Results for crystals of three elements: density and mean nearest-neighbour distance

The table lists the density and mean nearest-neighbour distance of 12 crystals of three elements, calculated with r2SCAN+D4 in the unnamed code. Mean atomic masses are given for reference and were obtained from the formulae, not from the calculations.

```
crystal           mean atomic mass (u)  density (g/cm³)  mean nearest-neighbour distance (Å)
Cs4Br3Cl (Im-3m)                100.85             4.32                                3.691
K2BaSi4 (Ima2)                   46.84             2.57                                2.787
NaInS2 (R-3m)                    50.48             4.05                                2.697
In7As6P (R3m)                    91.73             5.48                                2.616
Al2Se2S (Imm2)                   48.79             3.39                                2.277
AgSi2P3 (Cm)                     42.83             3.71                                2.256
SrBi2O6 (P-31m)                  66.84             7.01                                2.158
NaAlO2 (R-3m)                    20.49             3.65                                2.028
AlCuO2 (R-3m)                    30.63             5.56                                2.009
Al3InN4 (P-43m)                  31.47             4.55                                1.933
Mg2SiO4 (spinel)                 20.10             3.59                                1.775
Cu2SO4 (Fddd)                    31.88             4.32                                1.600
```

At the ends of the range of the mean nearest-neighbour distance stand Cs4Br3Cl (3.691 Å) and Cu2SO4 (1.600 Å). Crystals with a higher mean atomic mass tend to have a larger mean nearest-neighbour distance as well, though not without exceptions. The tendency does not hold for SrBi2O6 compared with K2BaSi4. With mean atomic mass values of 66.84 u and 46.84 u, their mean nearest-neighbour distances are 2.158 Å and 2.787 Å, so the mean nearest-neighbour distance of SrBi2O6 is smaller.